## Calculated volume per atom, electronic permittivity and elastic constant C11 of crystals of space group P-43m

All values in the table were calculated with PBE using VASP. They cover the volume per atom, electronic permittivity and elastic constant C11 of 8 crystals of space group P-43m.

```
crystal     volume per atom (Å³)  electronic relative permittivity  C11 (GPa)
Na3CuBr4                    32.5                               2.8       21.0
Rb4SeS4                     35.3                               4.1       24.6
K4SnS4                      31.6                               3.6       29.2
SrLi3ScTe4                  34.5                               5.4       40.2
NbAg3S4                     28.2                               4.9       52.4
Mg4TeSe3                    28.7                               4.9       53.9
Al4As3P                     22.8                               9.2      109.2
Mg4HfN4                     13.2                               5.6      236.2
```

A larger volume per atom mostly goes with a lower elastic constant C11. Rb4SeS4 has a larger volume per atom than Na3CuBr4, 35.3 Å³ against 32.5 Å³, but a higher elastic constant C11, 24.6 GPa against 21.0 GPa. This runs against the trend. Of all entries, the volume per atom is largest for Rb4SeS4, at 35.3 Å³, and smallest for Mg4HfN4, at 13.2 Å³.